### Table of change in volume per atom and distance to the site's neighbours for point defects in crystals that contain nitrogen

Listed are 14 point defects in crystals that contain nitrogen with their change in volume per atom and distance to the site's neighbours, as calculated in MACE 0.3.16 with MACE-MPA-0.

| crystal | crystal structure | defect | change in volume (%) | mean distance to neighbours (Å) |
|---|---|---|---|---|
| Zr2HfN3 | C2/m | 16.7% O | 1.2 | 2.40 |
| GaAlN2 | P-4m2 | O-doped, cell of 32 atoms | 1.0 | 2.04 |
| NaSi2N3 | Cmc2_1 | 25% Cd | 0.5 | 2.44 |
| SiN2 | Pa-3 | W-doped, cell of 48 atoms | 2.3 | 2.05 |
| Sc5InN6 | P-3m1 | Sn-doped, cell of 48 atoms | -0.3 | 2.24 |
| Ge3N4 | Fd-3m | Pt-doped, cell of 28 atoms | 0.9 | 2.06 |
| MgGeN2 | P3m1 | Bi-doped, −0.5% biaxial strain in the (0001) plane, cell of 36 atoms | 1.3 | 2.10 |
| NaSnN | P6_3mc | 25% Sb | 0.9 | 2.29 |
| Hf3TiN4 | C2/m | C-doped, cell of 48 atoms | 0.1 | 2.20 |
| Sc4InN5 | R-3m | C-doped, cell of 30 atoms | 0.8 | 2.29 |
| Ge3Sn3N8 | P-6 | Bi-doped, cell of 28 atoms | 1.6 | 2.17 |
| Ba6BiSbN2 | P-6m2 | O-doped, cell of 30 atoms | -2.4 | 2.74 |
| Al2B3N5 | R3m | Ge-doped, cell of 40 atoms | -0.4 | 1.82 |
| Zr5HfCN5 | P3m1 | S-doped, cell of 36 atoms | 2.4 | 2.53 |

Sorting by distance to the site's neighbours gave no clear order in change in volume per atom.